Volume per atom and density computed for elemental crystals

Calculated values of volume per atom and density for 8 elemental crystals follow. Method: r2SCAN, program: VASP.

| crystal | volume per atom (Å³) | density (g/cm³) |
|---|---|---|
| C (diamond) | 5.6 | 3.54 |
| Br (Immm) | 31.6 | 4.20 |
| Ga (Cmcm) | 18.2 | 6.38 |
| In (Pm-3n) | 27.1 | 7.05 |
| Gd (hcp) | 33.9 | 7.70 |
| Pb (Cmce) | 36.4 | 9.46 |
| Lu (fcc) | 29.2 | 9.94 |
| Pd (bcc) | 15.1 | 11.70 |

The volume per atom and the density do not follow each other in any clear way here. The density is set by the mean atomic mass and the volume per atom: mass divided by volume, with a factor of 1.6605 to go from u per Å³ to g/cm³. Pd has the highest density in the table, 11.70 g/cm³, and C the lowest, 3.54 g/cm³.